Crystals of two elements: longitudinal speed of sound, entropy at 298 K and maximum zone-centre phonon frequency without LO shift

Below are the longitudinal speed of sound, entropy at 298 K and maximum zone-centre phonon frequency without LO shift of 7 crystals of two elements. They were calculated, not measured. The method was PET-OMAD-S, and the program was UPET.

| crystal | structure | longitudinal speed of sound (km/s) | entropy at 298 K (J/(K·mol of atoms)) | max. phonon at Γ, no LO shift (cm⁻¹) |
|---|---|---|---|---|
| SrPb | Cmcm | 2.642 | 52.70 | 114.36 |
| ZnPt | P4/mmm | 4.221 | 37.82 | 201.27 |
| SrS | rock salt | 5.023 | 34.46 | 182.55 |
| ScS | rock salt | 6.976 | 24.80 | 331.96 |
| Si7Sn | R3m | 6.577 | 23.22 | 484.75 |
| SrH2 | fluorite | 4.647 | 16.24 | 851.75 |
| ScH2 | fluorite | 7.654 | 9.34 | 1193.41 |

Sorted by maximum zone-centre phonon frequency without LO shift, the table starts with SrPb at 114.36 cm⁻¹. It ends with ScH2 at 1193.41 cm⁻¹. The maximum zone-centre phonon frequency without LO shift and the entropy at 298 K tend to move in opposite directions. This holds for most entries. An exception appears with ZnPt and SrS. With 201.27 cm⁻¹, ZnPt has the higher maximum zone-centre phonon frequency without LO shift, while SrS has 182.55 cm⁻¹. The entropy at 298 K of ZnPt, 37.82 J/(K·mol of atoms), is higher than the 34.46 J/(K·mol of atoms) of SrS.